Crystals that contain potassium: elastic constant C13, elastic constant C12, elastic constant C44 and formation energy

The table lists elastic constant C13, elastic constant C12, elastic constant C44 and formation energy for 6 crystals that contain potassium. All values were calculated with PBE in SIESTA 5.4.2.

| crystal | structure | C13 (GPa) | C12 (GPa) | C44 (GPa) | formation energy (eV/atom) |
|---|---|---|---|---|---|
| KYF4 | R-3m | 27 | 43.5 | 25.72 | -3.862 |
| KLi2AuO2 | I4mm | 42 | 37.7 | 16.48 | -1.325 |
| KNbS3 | R3m | 27 | 35.9 | 2.14 | -1.162 |
| KTlCl2 | P-3m1 | 17 | 17.6 | 11.77 | -1.718 |
| RbKH2 | R-3m | 7 | 6.9 | 10.00 | -0.306 |
| K2AlF5 | P4/mmm | 19 | 6.8 | 15.60 | -3.349 |

The formation energy ranges from -3.862 eV/atom for KYF4 to -0.306 eV/atom for RbKH2. Sort the crystals by elastic constant C44. The formation energy then mostly falls along the list. So a higher elastic constant C44 tends to go with a lower formation energy. Compare KLi2AuO2 with KTlCl2. KLi2AuO2 has the higher elastic constant C44: 16.48 GPa against 11.77 GPa. Its formation energy is higher, though: -1.325 eV/atom against -1.718 eV/atom.